### Point defects in crystals that contain rubidium: calculated maximum shift of a host atom and outward shift of the neighbours

We calculated the maximum shift of a host atom and outward shift of the neighbours of 11 point defects in crystals that contain rubidium with PET-OMat-S+D3(BJ) in UPET 0.3.1. The table gives the values.

```
crystal     crystal structure                                      defect  max. shift of a host atom (Å)  mean outward shift of neighbours (Å)
RbSbF6                    R-3                 F vacancy, cell of 23 atoms                           0.23                                -0.066
Rb3NbO8                 I-42m  Rb vacancy (8-fold site), cell of 23 atoms                           0.16                                 0.042
RbNbO3                   P4mm                Rb vacancy, cell of 29 atoms                           0.11                                 0.064
RbLaO2                   R-3m                Rb vacancy, cell of 27 atoms                           0.10                                 0.089
RbBe2BO3F2                R32                 B vacancy, cell of 35 atoms                           0.10                                 0.103
Cs3RbI2Br2               R-3m                Br vacancy, cell of 31 atoms                           0.15                                 0.106
Rb2S                     Pnma  Rb vacancy (3-fold site), cell of 23 atoms                           0.33                                 0.193
Rb2Hf2O5               P4/mmm                Hf vacancy, cell of 35 atoms                           0.40                                 0.259
Rb3K3Au2O2              P-4m2   K vacancy (site 1 of 2), cell of 29 atoms                           0.76                                 0.308
Rb4MoS4                 P-43m                 S vacancy, cell of 35 atoms                           0.56                                 0.557
RbLuSO                    R3m                Lu vacancy, cell of 27 atoms                           0.58                                 0.576
```

Averaged over the 3 crystals that contain sulfur, the maximum shift of a host atom was 0.49 Å. For the other crystals, the mean was 0.25 Å. A larger outward shift of the neighbours tended to go with a larger maximum shift of a host atom in this set. The tendency did not hold for the B vacancy in RbBe2BO3F2 and the F vacancy in RbSbF6. Although the outward shift of the neighbours of the B vacancy in RbBe2BO3F2 was larger (0.103 Å, compared with -0.066 Å), its maximum shift of a host atom came out smaller (0.10 Å, compared with 0.23 Å).